### Table: minimum direct gap, effective hole mass, volume per atom and effective electron mass for crystals that contain bismuth

I calculated the minimum direct gap, effective hole mass, volume per atom and effective electron mass of 8 crystals that contain bismuth with PBE in VASP. The results are in the table.

```
crystal	structure	minimum direct gap (eV)	hole mass (mₑ)	volume per atom (Å³)	electron mass (mₑ)
Y2Mg3Bi4	P-43m	1.24	0.3	37.808	0.13
Al5BiSb4	I-4m2	0.85	0.1	30.821	0.05
Ca2Mg4Bi3P	Cm	0.46	0.1	28.313	0.07
Ba2TaBiS6	R-3	1.10	0.9	26.718	0.21
La2InBiO6	P-6m2	2.64	1.2	17.104	0.70
KLaTaBiO6	P4mm	1.70	0.9	16.592	0.38
TaBiO4	Cmc2_1	3.02	1.4	14.534	0.82
LuSc2BiO6	R32	1.76	3.4	13.027	0.56
```

As a tendency, a larger effective hole mass goes with a smaller volume per atom. Y2Mg3Bi4 and Ca2Mg4Bi3P go against this. The effective hole mass of Y2Mg3Bi4 is larger (0.3 mₑ against 0.1 mₑ), but its volume per atom is larger (37.808 Å³ against 28.313 Å³). For the 4 crystals that contain oxygen, the volume per atom averages 15.314 Å³. The remaining crystals average 30.915 Å³. Y2Mg3Bi4 has the largest volume per atom in the table (37.808 Å³). The smallest volume per atom belongs to LuSc2BiO6 (13.027 Å³).

PBE usually overestimates volumes slightly, and the densities are correspondingly slightly too low.